# Films that contain phosphorus: electron affinity, ionisation energy and band gap

The table lists electron affinity, ionisation energy and band gap for 8 films that contain phosphorus. All values were calculated with rSCAN in GPAW 26.7.0. The geometries are PBEsol-relaxed.

```
crystal           crystal structure    film  electron affinity (eV)  ionisation energy (eV)  band gap (eV)
Al4AsP3(010)                     Cm   5.9 Å                     5.2                   5.779            0.6
BP(10-10)                  wurtzite  16.5 Å                     4.5                   5.096            0.6
AlP(110)                zinc blende   5.8 Å                     5.3                   5.844            0.6
AlGa2AsP2(11-20)               P3m1   7.8 Å                     4.2                   5.692            1.5
Ga4Sb2AsP(010)                   Cm   4.1 Å                     3.8                   5.341            1.6
GaInP2(11-20)                   R3m   8.0 Å                     4.0                   5.624            1.6
GaP(11-20)                 wurtzite   9.6 Å                     3.9                   5.793            1.9
GaAlP2(100)                  Pmn2_1   7.7 Å                     3.9                   6.047            2.2
```

The trend is negative. A larger band gap usually comes with a smaller electron affinity. Not every pair fits. For GaP(11-20), the band gap is 1.9 eV, larger than the 1.6 eV of Ga4Sb2AsP(010). Its electron affinity of 3.9 eV is larger than the 3.8 eV of Ga4Sb2AsP(010). Mean band gap: 1.8 eV for the 5 crystals that contain gallium, 0.6 eV for all others.